## Crystals of three elements: volume per atom and shear modulus

For 8 crystals of three elements, the table gives the volume per atom and shear modulus as calculated with PBEsol in VASP.

```
crystal,structure,volume per atom (Å³),shear modulus (GPa)
AlInBi2,P-4m2,34.9,17.2
K2HCl,P4/mmm,27.8,10.2
Si5GeSn2,P-42m,23.6,45.9
CuSbS2,P3m1,20.0,30.6
GaW3C,Pm-3m,14.0,114.5
W2Si3Ge,P4mm,13.8,184.6
W3SiC4,P-43m,12.1,71.0
HfSn2O6,I4/mmm,10.9,69.2
```

The table shows a tendency for volume per atom to fall where shear modulus rises. The tendency does not hold for GaW3C and HfSn2O6. With 114.5 GPa against 69.2 GPa, GaW3C has the higher shear modulus, yet its volume per atom (14.0 Å³) is larger than that of HfSn2O6 (10.9 Å³).

Averaging the volume per atom gives 13.3 Å³ over the 3 crystals that contain tungsten and 23.4 Å³ over the others. AlInBi2 shows the largest volume per atom in the table, at 34.9 Å³, while HfSn2O6 has the smallest, at 10.9 Å³.